### Outward shift of the neighbours, maximum shift of a host atom and defect formation energy of point defects in crystals that contain germanium

Each row is one of 6 point defects in crystals that contain germanium. The outward shift of the neighbours, maximum shift of a host atom and defect formation energy come from calculations with SevenNet-l3i5+D3(BJ). The program was SevenNet.

| crystal | crystal structure | defect | mean outward shift of neighbours (Å) | max. shift of a host atom (Å) | defect formation energy (eV) |
|---|---|---|---|---|---|
| GeSeS | I2_12_12_1 | Se-on-S antisite, cell of 36 atoms | 0.06 | 0.1 | 0.3 |
| SiGe5N8 | Pm | N vacancy (site 2 of 8), cell of 27 atoms | −0.18 | 0.3 | 1.9 |
| Si2GeSnO8 | Immm | O vacancy (next to 2 Si), cell of 35 atoms | 0.17 | 0.8 | 3.7 |
| GeSnO4 | P2/c | O vacancy (next to 2 Ge and 1 Sn), cell of 23 atoms | −0.04 | 0.5 | 3.9 |
| GeO2 | P4_2/mnm | O vacancy, cell of 47 atoms | 0.06 | 0.2 | 4.4 |
| Ge3Sn | P3m1 | Sn-on-Ge antisite (site 2 of 6), cell of 32 atoms | 0.15 | 0.2 | −0.2 |

The outward shift of the neighbours ranges from −0.18 Å for the N vacancy in SiGe5N8 to 0.17 Å for the O vacancy in Si2GeSnO8. Do not look for a pattern between outward shift of the neighbours and defect formation energy here. The table shows none.

The defects are neutral. Their energies are for atoms exchanged with the pure elements.